Density and volume per atom of crystals of space group P4/mmm that contain tin from calculation

The following table gives calculated values of density and volume per atom for 14 crystals of space group P4/mmm that contain tin. The calculations were carried out in the unnamed code at the PBE level. No calculation was needed for the mean atomic mass, which is obtained directly from the chemical formula.

```
crystal   density (g/cm³)  volume per atom (Å³)  mean atomic mass (u)
SnS4                3.619                  22.7                  49.4
Si2Sn5              4.605                  33.5                  92.8
Cu5Sn               8.557                  14.1                  72.7
Sc2SnS              4.308                  23.2                  60.2
Si4Sn               3.347                  22.9                  46.2
CdSnO2              7.451                  14.7                  65.8
GeSn5Se6            5.836                  27.0                  95.0
SnH                 5.376                  18.5                  59.9
Sn3Br               6.374                  28.4                 109.0
Ga2SnTe2            4.656                  36.6                 102.7
Sn4Te               5.295                  37.8                 120.5
CsNiSn              5.376                  31.9                 103.4
GeSn6               6.603                  28.2                 112.1
Ge5Sn               6.481                  20.6                  80.3
```

The calculated volume per atom reaches its largest value for Sn4Te, namely 37.8 Å³, and its smallest for Cu5Sn, namely 14.1 Å³. A general tendency emerges from the data, in that a higher mean atomic mass is usually found in crystals with a larger volume per atom. Not all crystals follow the trend, as Si4Sn and Cu5Sn show. The volume per atom is larger for Si4Sn (22.9 Å³ versus 14.1 Å³), but the mean atomic mass of Si4Sn, 46.2 u, is lower than that of Cu5Sn, 72.7 u.